The table below gives the distance to the site's neighbours, density of states near the Fermi level, maximum atomic spin moment and change in volume per atom of 11 point defects in crystals that contain cobalt. I calculated all values with PBE in VASP.

| crystal | crystal structure | defect | mean distance to neighbours (Å) | DOS within 0.4 eV of the Fermi level (states/eV per atom) | max. spin moment of an atom (μB) | change in volume (%) |
|---|---|---|---|---|---|---|
| AlCoCu | half-Heusler | Pb-doped, cell of 24 atoms | 2.535 | 1.12 | 0.8 | 3.3 |
| Co3S4 | Fd-3m | 16.7% Mn | 2.326 | 0.66 | 2.8 | 2.4 |
| FeCo | CsCl type | 12.5% Ru | 2.515 | 0.76 | 2.8 | 2.4 |
| Co2NiCu3 | P-3m1 | 12.5% Pd | 2.562 | 0.88 | 1.7 | 2.0 |
| Fe3Co5 | Pmm2 | 16.7% Ru | 2.499 | 1.02 | 2.7 | 1.9 |
| Co2Pd | CdI2 type | 12.5% Zn | 2.624 | 1.16 | 1.8 | 1.9 |
| TiAlCoPt | Pmmm | 25% Sc | 2.801 | 0.66 | 0.9 | 1.9 |
| CoNiRu | P3m1 | 11.1% Au | 2.646 | 1.45 | 1.7 | 1.5 |
| Co3Ir | P6_3/mmc | Pd-doped, cell of 24 atoms | 2.587 | 1.23 | 1.6 | 0.7 |
| Co8Ni3Ir3 | P3m1 | 4.17% Fe | 2.543 | 1.20 | 2.6 | 0.1 |
| TaCo2 | cubic Laves | 12.5% Mo | 2.795 | 1.49 | 0.4 | -0.6 |

- Where one crystal has a larger distance to the site's neighbours than another, its maximum atomic spin moment is in most cases smaller.
- Co2Pd with 12.5% Zn does not fit this tendency: its distance to the site's neighbours is larger than that of Pb-doped AlCoCu (2.624 Å against 2.535 Å), yet its maximum atomic spin moment is larger (1.8 μB against 0.8 μB).
- Pb-doped AlCoCu and Co8Ni3Ir3 with 4.17% Fe are almost alike in distance to the site's neighbours, at 2.535 Å and 2.543 Å, while their maximum atomic spin moment differs clearly, being 0.8 μB for Pb-doped AlCoCu and 2.6 μB for Co8Ni3Ir3 with 4.17% Fe.